Computed minimum direct gaps across crystals that contain zinc

The table lists the minimum direct gaps of 11 crystals that contain zinc, calculated with WC in ABINIT. All structures were relaxed with PBEsol before these calculations. The mean atomic mass is not a calculated result but follows from the formula. These calculations do not establish whether all of the crystals can be made. Some of them exist only on paper.

```
crystal               mean atomic mass (u)  minimum direct gap (eV)
ZnSiO3 (R32)                          28.3                      3.7
LiZnP (half-Heusler)                  34.4                      1.6
MgZn3O4 (Pm)                          35.6                      1.3
MgZn3O4 (Amm2)                        35.6                      1.1
Zn3SnO4 (Cm)                          47.4                      1.5
Zn4TeS3 (P3m1)                        60.7                      0.2
ZnSiBi2O6 (R3)                        60.7                      3.0
ZnGeBi2O6 (R3)                        65.2                      3.2
ZnSnBi2O6 (R3)                        69.8                      3.2
ZnPbBi2O6 (R3)                        78.7                      1.9
ZnCdSe2 (P-4m2)                       83.9                      0.7
```

In these data, the minimum direct gap gives no clear indication of the mean atomic mass. For the 8 crystals that contain oxygen, the mean minimum direct gap is 2.4 eV. For the remaining crystals it is 0.8 eV.